Point defects in crystals that contain selenium: change in volume per atom and maximum gap near the Fermi level

The table below lists the change in volume per atom and maximum gap near the Fermi level of 14 point defects in crystals that contain selenium, all calculated with HSE06 in VASP.

```
crystal	crystal structure	defect	change in volume (%)	max. gap near the Fermi level (eV)
InCuSe2	I-42d	Pd-doped, cell of 32 atoms	-2.16	0.36
PbSe	rock salt	12.5% Na	-2.74	0.51
Ag2HgSiTe2Se2	C2	Cu-doped, cell of 32 atoms	-2.15	0.85
InAgSe2	I-42d	Hg-doped, cell of 40 atoms	-0.24	0.87
ScZrAgSe4	Imma	Te-doped, cell of 56 atoms	0.67	0.99
Bi2SeO2	I4/mmm	25% Ga	-0.34	1.47
Mo3Se4	R-3	I-doped, cell of 28 atoms	1.94	1.60
CdSe	wurtzite	12.5% Be	-6.19	1.77
AlCdAsSe	R3m	Ga-doped, cell of 28 atoms	0.11	1.83
ZnSe	zinc blende	Hg-doped, cell of 54 atoms	0.97	2.28
SrCuSeF	P4/nmm	12.5% Na	-0.16	2.35
MgZnSe2	Cm	Al-doped, +0.8% biaxial strain in the (10-10) plane, cell of 32 atoms	1.05	2.40
BeSe	zinc blende	6.25% I	1.85	3.07
MgSe	zinc blende	Te-doped, cell of 54 atoms	0.95	3.44
```

As a rule of thumb, the maximum gap near the Fermi level tends to be larger where the change in volume per atom is larger. There are exceptions. Hg-doped InAgSe2 goes against this: its change in volume per atom is larger than that of CdSe with 12.5% Be (-0.24 % against -6.19 %), yet its maximum gap near the Fermi level is smaller (0.87 eV against 1.77 eV). Of all the crystals in the table, I-doped Mo3Se4 has the largest change in volume per atom at 1.94 %, while CdSe with 12.5% Be has the smallest change in volume per atom at -6.19 %.